### Calculated formation energy, mean nearest-neighbour distance and density of crystals that contain molybdenum

In the table, 6 crystals that contain molybdenum are given with their formation energy, mean nearest-neighbour distance and density, which were obtained from PET-MAD-S 1.6 calculations in UPET. Unlike the other columns, the mean atomic mass follows directly from the formula.

| crystal | formation energy (eV/atom) | mean nearest-neighbour distance (Å) | density (g/cm³) | mean atomic mass (u) |
|---|---|---|---|---|
| MoSi2C3 (P3m1) | 0.0275 | 1.903 | 4.68 | 31 |
| TiMo (CsCl type) | -0.0651 | 2.740 | 7.54 | 72 |
| WMoC (P2_12_12) | -0.1017 | 2.100 | 12.99 | 97 |
| TiMo3Ge8 (Pm) | -0.1833 | 2.595 | 8.04 | 76 |
| TaNbMo2As4 (P-1) | -0.4590 | 2.547 | 9.27 | 96 |
| Nb5MoN6 (P-31m) | -1.0575 | 2.222 | 8.32 | 54 |

Among the listed crystals, the density is highest for WMoC, at 12.99 g/cm³, and lowest for MoSi2C3, at 4.68 g/cm³. When the crystals are compared by density, those with the higher values are mostly found to have a higher mean atomic mass too.

This does not hold for every pair. Nb5MoN6 has a higher density than TiMo (8.32 g/cm³ against 7.54 g/cm³), but a lower mean atomic mass (54 u against 72 u). Although the atoms of TiMo are heavier on average, TiMo has the lower density. The explanation lies in the volume per atom, which is 15.8 Å³ for TiMo and 10.7 Å³ for Nb5MoN6. Density being mass per volume, the extra room more than makes up for the higher mass.